**Crystals that contain oxygen: band gap and volume per atom**

The calculations cover 11 crystals that contain oxygen. They were run with PBEsol in the unnamed code. The table collects the resulting band gap and volume per atom. The mean atomic mass is not a calculated result. It follows directly from the formula.

```
crystal	band gap (eV)	mean atomic mass (u)	volume per atom (Å³)
Sr2Ti2Sb2OF2 (I4/mmm)	0.00	63.2	19.12
Hf4O (Pm-3m)	0.00	146.0	17.63
La2LuScO6 (Pm)	3.40	59.4	16.00
HfSi2O6 (C2)	5.07	36.7	15.51
NbSbO4 (I-4m2)	0.00	46.4	14.82
Ba4Zr3SnO12 (P4/mmm)	2.85	56.7	14.46
MgZnCd2O4 (P3m1)	0.17	47.3	13.90
Sr2MnSnO6 (P-3m1)	1.32	44.5	13.86
Hf2TiSiO8 (P2)	2.69	46.7	11.84
ZrHfTi2O8 (Amm2)	2.40	41.1	10.35
Ga2O3 (Pna2_1)	2.34	37.5	10.22
```

The volume per atom is largest for Sr2Ti2Sb2OF2 (19.12 Å³). It is smallest for Ga2O3 (10.22 Å³). Crystals with a larger volume per atom mostly have a higher mean atomic mass as well. This is a tendency, not a strict rule. An exception appears with HfSi2O6 and Hf2TiSiO8. Of the two, HfSi2O6 has the larger volume per atom: 15.51 Å³ versus 11.84 Å³. Its mean atomic mass, however, is lower: 36.7 u versus 46.7 u. Band gaps calculated with PBEsol are usually smaller than measured ones.